## Computed ionisation energy, band gap and electron affinity of films with (100) faces that contain fluorine

For 10 films with (100) faces that contain fluorine, the ionisation energy, band gap and electron affinity were calculated with HSE06 in VASP 6.6.1 and collected in the table below. Before these calculations, all structures were relaxed with PBEsol.

```json
[
  {"crystal": "Sr2Zn2BiAsF2(100)", "crystal structure": "–", "film": "8 Å, Bi at the surface", "ionisation energy (eV)": 3.1, "band gap (eV)": 0.71, "electron affinity (eV)": 2.4},
  {"crystal": "Sr2Zn2SbAsF2(100)", "crystal structure": "–", "film": "8 Å, Sb at the surface", "ionisation energy (eV)": 3.6, "band gap (eV)": 1.12, "electron affinity (eV)": 2.5},
  {"crystal": "BaCdAsF(100)", "crystal structure": "P4/nmm", "film": "8.8 Å", "ionisation energy (eV)": 3.9, "band gap (eV)": 1.62, "electron affinity (eV)": 2.3},
  {"crystal": "Sr2Zn2AsPF2(100)", "crystal structure": "–", "film": "8 Å, P at the surface", "ionisation energy (eV)": 4.0, "band gap (eV)": 1.83, "electron affinity (eV)": 2.2},
  {"crystal": "BaZnAsF(100)", "crystal structure": "P4/nmm", "film": "8.4 Å", "ionisation energy (eV)": 4.0, "band gap (eV)": 1.78, "electron affinity (eV)": 2.2},
  {"crystal": "SrZnAsF(100)", "crystal structure": "–", "film": "8 Å, As at the surface", "ionisation energy (eV)": 4.0, "band gap (eV)": 1.76, "electron affinity (eV)": 2.3},
  {"crystal": "Cs2IF(100)", "crystal structure": "P4/mbm", "film": "13.1 Å", "ionisation energy (eV)": 4.1, "band gap (eV)": 3.27, "electron affinity (eV)": 0.8},
  {"crystal": "LaTeF(100)", "crystal structure": "P4/nmm", "film": "6.4 Å", "ionisation energy (eV)": 4.5, "band gap (eV)": 1.60, "electron affinity (eV)": 2.9},
  {"crystal": "BaIF(100)", "crystal structure": "P4/nmm", "film": "4.6 Å", "ionisation energy (eV)": 7.1, "band gap (eV)": 5.10, "electron affinity (eV)": 2.0},
  {"crystal": "Cs3H3Br2F4(100)", "crystal structure": "–", "film": "9 Å, Br at the surface", "ionisation energy (eV)": 7.1, "band gap (eV)": 5.29, "electron affinity (eV)": 1.8}
]
```

A larger band gap tended to go with a smaller electron affinity in this table. LaTeF(100) and Sr2Zn2BiAsF2(100) did not fit this. The band gap of LaTeF(100) was larger (1.60 eV against 0.71 eV), but its electron affinity, 2.9 eV, was larger than the 2.4 eV of Sr2Zn2BiAsF2(100). Cs3H3Br2F4(100) came out with the largest band gap (5.29 eV), while Sr2Zn2BiAsF2(100) had the smallest (0.71 eV). The mean band gap was 1.47 eV for the 6 crystals that contain arsenic and 3.81 eV for the rest.